### Crystals that contain tin: mean nearest-neighbour distance, formation energy and density

The mean nearest-neighbour distance, formation energy and density in this table come from PBE+D3(BJ) calculations in VASP and cover 11 crystals that contain tin. I took the mean atomic mass straight from the formula, not from the calculations. Calculations of this kind don't show whether all of these crystals can be made. Some of them exist only on paper.

| crystal | structure | mean atomic mass (u) | mean nearest-neighbour distance (Å) | formation energy (eV/atom) | density (g/cm³) |
|---|---|---|---|---|---|
| SiSn2O2 | I-4m2 | 59.50 | 2.1792 | -0.4298 | 5.26 |
| HfSnCl8 | P-1 | 58.08 | 2.3931 | -1.4861 | 3.53 |
| BaSnSeO2 | P4/mmm | 73.40 | 2.4330 | -1.5351 | 6.22 |
| VSn3S8 | P2/m | 55.30 | 2.4899 | -0.5713 | 4.36 |
| VSnSe4 | C2/m | 80.92 | 2.5409 | -0.4422 | 6.03 |
| PtSnSe4 | C2/m | 104.95 | 2.5638 | -0.3720 | 7.61 |
| Sn4Se3S5 | Pm | 72.67 | 2.6187 | -0.4615 | 5.07 |
| ZrSn3Se6S2 | P3m1 | 82.11 | 2.6734 | -0.6633 | 5.54 |
| Pd2SnTe4Se2 | P3m1 | 111.10 | 2.7431 | -0.2525 | 7.66 |
| PtSnTe4 | C2/m | 137.36 | 2.7715 | -0.2465 | 8.38 |
| KInSn | half-Heusler | 90.88 | 3.1780 | -0.0883 | 4.58 |

Mean nearest-neighbour distance ranges from 2.1792 Å for SiSn2O2 up to 3.1780 Å for KInSn. Sorting by mean atomic mass puts the crystals roughly, but not exactly, in order of rising mean nearest-neighbour distance. One case against the trend: for SiSn2O2 the mean atomic mass is 59.50 u and the mean nearest-neighbour distance is 2.1792 Å, for VSn3S8 the mean atomic mass is 55.30 u and the mean nearest-neighbour distance is 2.4899 Å. The higher mean atomic mass here comes with the smaller mean nearest-neighbour distance.